# Computed net spin moments per atom for a set of crystals of three elements

The table below lists the net spin moments per atom of 9 crystals of three elements, as calculated with PBEsol in FLEUR MaX-R8.1. The geometries were taken from an earlier relaxation with PBE. The mean atomic mass in the table is not a calculated result but follows from the chemical formula.

| crystal | structure | mean atomic mass (u) | net moment per atom (μB) |
|---|---|---|---|
| MgMnO2 | P3m1 | 28 | 1.25 |
| Al2CoNi | Imm2 | 43 | 0.09 |
| FeNi3Si2 | P-3m1 | 48 | 0.15 |
| Fe6AsP2 | P-6 | 52 | 1.02 |
| Mn3Fe2Ni5 | P4/mmm | 57 | 1.99 |
| FeCo2Ni | P4mm | 58 | 1.63 |
| V3Zn8Pt | P4/mmm | 73 | 0.03 |
| FeNiPt | I4mm | 103 | 1.30 |
| MnAuAs | P4/nmm | 109 | 0.00 |

The smallest net spin moment per atom was calculated for MnAuAs, 0.00 μB, whereas Mn3Fe2Ni5 reaches the largest net spin moment per atom in the set, 1.99 μB. No clear relation between mean atomic mass and net spin moment per atom is apparent in this table. For the subset of 5 crystals that contain iron, the average net spin moment per atom amounts to 1.22 μB, whereas the other crystals average 0.34 μB.